### Films with (11-20) faces: calculated surface energy, electron affinity, minimum direct gap and mean nearest-neighbour distance

For this part of the work we calculated the surface energy, electron affinity, minimum direct gap and mean nearest-neighbour distance of 8 films with (11-20) faces, using PBE+D3 as implemented in SIESTA 5.4.2, and the results are collected in the table below.

```
crystal            crystal structure   film  surface energy (J/m²)  electron affinity (eV)  minimum direct gap (eV)  mean nearest-neighbour distance (Å)
GaAgBrN(11-20)                   R3m  6.7 Å                    0.7                    4.77                      1.0                                2.147
CdHgTeS(11-20)                   R3m  6.6 Å                    0.4                    4.14                      1.2                                2.612
Cd2PI(11-20)                     R3m  6.5 Å                    0.4                    3.53                      1.6                                2.584
CdHgSeS(11-20)                   R3m  4.2 Å                    0.4                    3.94                      1.8                                2.543
NaBiS2(11-20)                   R-3m  8.0 Å                    0.7                    2.86                      1.9                                2.674
MgZn3CdSe5(11-20)                R3m  8.2 Å                    0.5                    3.72                      2.1                                2.479
MgZnSe2(11-20)                   R3m  6.2 Å                    0.7                    3.25                      2.4                                2.480
MgZnTe2(11-20)                  P3m1  8.8 Å                    0.4                    3.12                      2.5                                2.684
```

- As the electron affinity becomes larger, the minimum direct gap generally becomes smaller, though a few crystals may depart from this pattern.
- Against this trend, MgZnSe2(11-20) combines a larger electron affinity than NaBiS2(11-20) (3.25 eV versus 2.86 eV) with a minimum direct gap that is larger (2.4 eV versus 1.9 eV).
- The largest electron affinity in the table belongs to GaAgBrN(11-20) (4.77 eV), and the smallest to NaBiS2(11-20) (2.86 eV).